## Ionisation energy and mean nearest-neighbour distance of films that contain gallium from calculation

Covered here: 20 films that contain gallium, each with its ionisation energy and mean nearest-neighbour distance as calculated by PBEsol in VASP.

| crystal | crystal structure | film | ionisation energy (eV) | mean nearest-neighbour distance (Å) |
|---|---|---|---|---|
| Al2GaInS6(010) | Cm | 7.4 Å | 5.416 | 2.253 |
| Al3GaS6(010) | Cm | 7.2 Å | 5.872 | 2.233 |
| Ga3AsP2(110) | Cmc2_1 | 3.8 Å | 5.696 | 2.308 |
| Ga2In2SbAs3(11-20) | R3m | 8.5 Å | 4.858 | 2.534 |
| Al3GaSb4(11-20) | R3m | 4.4 Å | 5.075 | 2.618 |
| Al3Ga2P5(010) | Cm | 7.7 Å | 5.614 | 2.333 |
| GaIn4Sb3As2(11-20) | R3m | 6.7 Å | 4.726 | 2.677 |
| GaAlAs2(100) | Pmn2_1 | 8.0 Å | 5.190 | 2.436 |
| Ga2InSb2P(010) | Imm2 | 8.6 Å | 4.428 | 2.555 |
| GaIn3N4(010) | Cm | 6.9 Å | 5.457 | 2.001 |
| Al2GaInP4(010) | Cm | 5.9 Å | 5.522 | 2.362 |
| Ga3In2As4P(100) | I-4m2 | 8.2 Å | 4.923 | 2.468 |
| AlGaO3(001) | C2/m | 11.1 Å | 6.700 | 1.790 |
| Al2GaSb3(11-20) | – | 9 Å, Sb at the surface | 4.772 | 2.652 |
| GaAs(110) | zinc blende | 8.0 Å | 4.966 | 2.435 |
| AlGaInN3(010) | Cm | 14.7 Å | 5.298 | 1.922 |
| Al3Ga2AsP4(010) | Cm | 5.8 Å | 5.518 | 2.351 |
| Al2Ga4Sb3As3(11-20) | – | 8 Å, Sb at the surface | 4.524 | 2.472 |
| AlGa2As2P(010) | Imm2 | 17.8 Å | 5.151 | 2.386 |
| Ga2PN(11-20) | R3m | 5.3 Å | 5.210 | 2.008 |

Values of ionisation energy range from 4.428 eV for Ga2InSb2P(010) up to 6.700 eV for AlGaO3(001). Sorting by ionisation energy shows a tendency: the higher the ionisation energy, the smaller the mean nearest-neighbour distance, with some departures. For Ga3AsP2(110) (ionisation energy 5.696 eV, mean nearest-neighbour distance 2.308 Å) and AlGaInN3(010) (ionisation energy 5.298 eV, mean nearest-neighbour distance 1.922 Å), the tendency fails: the higher ionisation energy belongs to Ga3AsP2(110), yet its mean nearest-neighbour distance is larger. Crystals that contain antimony, 6 in all, reach a mean ionisation energy of 4.731 eV. The remaining ones come to 5.467 eV.